Table of density of states near the Fermi level, lattice parameter a and density for crystals of the Cu3Au type

The table covers 12 crystals of the Cu3Au type. Their density of states near the Fermi level, lattice parameter a and density were obtained from calculations with SCAN in VASP. The column for mean atomic mass is derived from the formula alone.

| crystal | DOS within 0.2 eV of the Fermi level (states/eV per atom) | a (Å) | mean atomic mass (u) | density (g/cm³) |
|---|---|---|---|---|
| Ti3Hg | 1.25 | 4.093 | 86 | 8.3 |
| Ni3Pt | 1.18 | 3.592 | 93 | 13.3 |
| MgPd3 | 0.89 | 3.912 | 86 | 9.5 |
| Nb3Ge | 0.86 | 4.096 | 88 | 8.5 |
| ZrHg3 | 0.80 | 4.385 | 173 | 13.7 |
| YPd3 | 0.48 | 4.083 | 102 | 10.0 |
| VIr3 | 0.46 | 3.759 | 157 | 19.6 |
| Fe3Ge | 0.43 | 3.643 | 60 | 8.2 |
| ZrAl3 | 0.43 | 4.077 | 43 | 4.2 |
| SrPb3 | 0.33 | 4.984 | 177 | 9.5 |
| NbIr3 | 0.33 | 3.854 | 167 | 19.4 |
| TaIr3 | 0.30 | 3.851 | 189 | 22.0 |

The density ranges from 4.2 g/cm³ for ZrAl3 to 22.0 g/cm³ for TaIr3. Across the table, mean atomic mass and density largely rise together.

SrPb3 has a higher mean atomic mass than VIr3, 177 u against 157 u, but a lower density, 9.5 g/cm³ against 19.6 g/cm³. This runs against the trend. SrPb3 is less dense than VIr3 although its atoms are heavier, since each atom occupies more volume, 31.0 Å³ against 13.3 Å³. The mean density is 20.3 g/cm³ for the 3 crystals that contain iridium and 9.5 g/cm³ for all others.